**Computed mean nearest-neighbour distance and maximum atomic spin moment of crystals that contain rhenium**

Each row holds one of 11 crystals that contain rhenium. The columns give the mean nearest-neighbour distance and maximum atomic spin moment, calculated with PBE+D3(BJ) in GPAW.

| crystal | structure | mean nearest-neighbour distance (Å) | max. spin moment of an atom (μB) |
|---|---|---|---|
| ReMo3S8 | P-6m2 | 2.3983 | 0.180 |
| NbRe3Se4S4 | P3m1 | 2.4579 | 0.263 |
| TiReTe2S2 | P-6m2 | 2.5722 | 0.336 |
| ZrReMo2S8 | P3m1 | 2.4357 | 0.338 |
| ReW3Se2S6 | P3m1 | 2.4250 | 0.348 |
| ReMo3SeS7 | P3m1 | 2.4088 | 0.364 |
| Ti2ReWS8 | P-6m2 | 2.4066 | 0.369 |
| Re2W2Se3S5 | P3m1 | 2.4402 | 0.372 |
| ReWTeSe3 | P3m1 | 2.5575 | 0.405 |
| Nb2ReWS8 | P3m1 | 2.4285 | 0.448 |
| Pt3ReSe2S6 | P2/m | 2.4121 | 1.157 |

Among these crystals, the maximum atomic spin moment is largest for Pt3ReSe2S6 (1.157 μB). It is smallest for ReMo3S8 (0.180 μB). Knowing the maximum atomic spin moment of a crystal here gives no clear hint about its mean nearest-neighbour distance.